# Calculated Young's modulus and Poisson's ratio for crystals of four elements

PET-OMat-S calculations in UPET gave the Young's modulus and Poisson's ratio listed here for 12 crystals of four elements.

```
crystal,structure,Young's modulus (GPa),Poisson's ratio
NaEuInHg,P4/nmm,32,0.288
Sc3Al3Ga2Pt,P-62m,168,0.212
Mn2GaCo4Si,P4/nmm,257,0.285
AlCoNiPt,Pmm2,193,0.322
Sn4Te2SeS5,Cm,47,0.269
Co2CuAg3Sn2,P-4m2,68,0.387
SiGeSnN4,P2_1/m,185,0.313
Fe3NiSb7As,Pm,124,0.266
Sr2HfCrO6,P4/mmm,232,0.254
AlIn7Sb2P6,Pm,69,0.277
Al4Co4NiRu,P4/mmm,240,0.273
Al2InAsP2,Imm2,97,0.267
```

The data gave no sign of a clear link between Poisson's ratio and Young's modulus. The Poisson's ratio ranged from 0.212 for Sc3Al3Ga2Pt to 0.387 for Co2CuAg3Sn2. Crystals that contain tin, 3 in all, averaged 0.323 in Poisson's ratio, against 0.272 for the remaining ones. It remains open from these calculations whether all the crystals can be made. Several are only hypothetical.